## On the lattice parameter c, volume per atom, formation energy and density of crystals of space group R3 that contain oxygen

The following table gives the calculated lattice parameter c, volume per atom, formation energy and density of 6 crystals of space group R3 that contain oxygen. The calculations were carried out with PBEsol+D3(BJ) in SIESTA.

<table>
<tr><th>crystal</th><th>c (Å)</th><th>volume per atom (Å³)</th><th>formation energy (eV/atom)</th><th>density (g/cm³)</th></tr>
<tr><td>LiAgBi2O6</td><td>14.301</td><td>12.9</td><td>-0.9946</td><td>8.1</td></tr>
<tr><td>NaLiBi2O6</td><td>14.269</td><td>12.6</td><td>-1.2937</td><td>7.2</td></tr>
<tr><td>KLiBi2O6</td><td>14.383</td><td>13.7</td><td>-1.2539</td><td>6.8</td></tr>
<tr><td>LuAl3O6</td><td>13.075</td><td>9.4</td><td>-3.3590</td><td>6.2</td></tr>
<tr><td>Al3InO6</td><td>13.201</td><td>9.4</td><td>-2.7791</td><td>5.2</td></tr>
<tr><td>Al3GaO6</td><td>13.036</td><td>8.8</td><td>-2.9764</td><td>4.7</td></tr>
</table>

Of all entries, the lattice parameter c of KLiBi2O6 is the largest, with 14.383 Å. The lattice parameter c of Al3GaO6 is the smallest, with 13.036 Å. The volume per atom tends to be larger where the lattice parameter c is larger. Of the crystals listed, 3 contain bismuth. Their mean lattice parameter c is 14.318 Å, against 13.104 Å for the others.